The numbers below are calculated, not measured. They give longitudinal speed of sound and shear modulus for 20 crystals that contain titanium, from r2SCAN runs in the unnamed code.

| crystal | longitudinal speed of sound (km/s) | shear modulus (GPa) |
|---|---|---|
| TiC (zinc blende) | 7.881 | 46.5 |
| TiAl (NiAs type) | 7.012 | 53.2 |
| TiTaGe2 (P4/mmm) | 5.035 | 62.3 |
| TiPN3 (Amm2) | 9.392 | 65.9 |
| Ti2InB (P6_3/mmc) | 6.088 | 74.5 |
| Ti6AlSnC2 (Fm-3m) | 7.160 | 76.2 |
| TiGa (P4/mmm) | 6.072 | 79.6 |
| Ti2NbAl5 (P4/mmm) | 7.533 | 85.9 |
| TiNiO3 (R-3) | 7.961 | 91.4 |
| TiAlRu (I4mm) | 6.690 | 92.6 |
| BaTi2PbO6 (Fm-3m) | 6.844 | 110.8 |
| TiAlCo2 (P4/mmm) | 7.076 | 111.8 |
| TiInN2 (P4/mmm) | 7.285 | 114.2 |
| TiPt3 (Cu3Au type) | 4.891 | 119.0 |
| TiAlC2 (P4/mmm) | 9.686 | 119.2 |
| TiWC (P3m1) | 6.330 | 131.4 |
| TiWC2 (Pmm2) | 6.802 | 134.5 |
| Ti3SiC2 (P6_3/mmc) | 9.331 | 150.2 |
| ZrTi2TaN4 (P4mm) | 7.807 | 167.3 |
| Ti2VC2N (I4mm) | 10.316 | 211.9 |

The highest shear modulus in the table belongs to Ti2VC2N (211.9 GPa). The lowest belongs to TiC (46.5 GPa). Longitudinal speed of sound and shear modulus don't seem related here. Neither one tells you much about the other.

Not all of these crystals may be possible to make. The calculations do not show that, and some exist only on paper.